### Results for point defects in crystals that contain cadmium: maximum shift of a host atom and gap between filled and empty levels

This table collects calculated maximum shift of a host atom and gap between filled and empty levels for 10 point defects in crystals that contain cadmium. The calculations used PBE and were carried out in VASP 6.6.1.

\begin{tabular}{lrrrr}
\hline
crystal & crystal structure & defect & max. shift of a host atom (Å) & gap between filled and empty levels (eV) \\
\hline
ScInCdO4 & Imma & In-on-Sc antisite, cell of 28 atoms & 0.1 & 1.636 \\
Cd7Se2S5 & R3m & Se-on-S antisite (site 1 of 5), cell of 42 atoms & 0.1 & 0.582 \\
ZnCd3Se2S2 & P3m1 & Zn-on-Cd antisite (next to 1 S and 3 Se), cell of 32 atoms & 0.2 & 0.765 \\
Cd2SeSO8 & Pm & Cd vacancy (site 2 of 2), cell of 23 atoms & 0.2 & 0.000 \\
CdHgAsI & R3m & I vacancy, cell of 27 atoms & 0.5 & 0.000 \\
MgZn2Cd3S6 & P3m1 & S vacancy (site 1 of 6), cell of 35 atoms & 0.8 & 1.302 \\
ZnCdHgS3 & P3m1 & Hg interstitial, +2\% biaxial strain in the (0001) plane, cell of 25 atoms & 0.8 & 0.000 \\
Cd2TeSe & P3m1 & Se vacancy (site 3 of 3), cell of 35 atoms & 0.9 & 0.366 \\
Cd4HgS5 & R3m & S vacancy (site 4 of 5), cell of 29 atoms & 1.5 & 1.351 \\
Cd2HgTe3 & I-4m2 & Te vacancy (next to 2 Cd and 2 Hg), cell of 29 atoms & 2.4 & 0.608 \\
\hline
\end{tabular}

The data give no clear connection between gap between filled and empty levels and maximum shift of a host atom. Averaged over the 4 crystals that contain mercury, the maximum shift of a host atom is 1.3 Å. For the rest of the table the mean is 0.4 Å.